For 15 crystals that contain lead I calculated the band gaps with r2SCAN+rVV10, using VASP, and collected the results in the table below. The crystal structures were relaxed beforehand with rVV10, not with the method used for these values. Unlike the other columns, the mean atomic mass is simply worked out from the formula.

\begin{tabular}{lrr}
\hline
crystal & band gap (eV) & mean atomic mass (u) \\
\hline
Pb2TeSe (Pmc2\_1) & 0.685 & 155.2 \\
Pb4TeSeSO (Pm) & 1.146 & 135.4 \\
Pb2Te5SeC (P3m1) & 0.000 & 127.0 \\
SnPbTeSe2 (R3m) & 0.000 & 122.3 \\
SrPbPI (Pmm2) & 0.278 & 113.2 \\
PbO (P4/nmm) & 1.540 & 111.6 \\
PbAs2Te2Se2 (R-3m) & 0.338 & 110.0 \\
SrPbPBr (Pmm2) & 0.397 & 101.4 \\
TaPb2BiO6 (Pmm2) & 1.561 & 90.0 \\
SnPbO2 (Cmc2\_1) & 1.734 & 89.5 \\
LaTaPb2O6 (Pmm2) & 2.097 & 83.0 \\
ScTaPb2O6 (Pmm2) & 2.943 & 73.6 \\
TiSnPb2O6 (P4mm) & 1.624 & 67.7 \\
Si3Ge2PbC2 (P3m1) & 0.000 & 57.6 \\
Si3SnPbC3 (P3m1) & 0.000 & 55.8 \\
\hline
\end{tabular}

The mean band gap is 1.806 eV for the 7 crystals that contain oxygen and 0.212 eV for all the others. In this table I can't see any clear relation between band gap and mean atomic mass.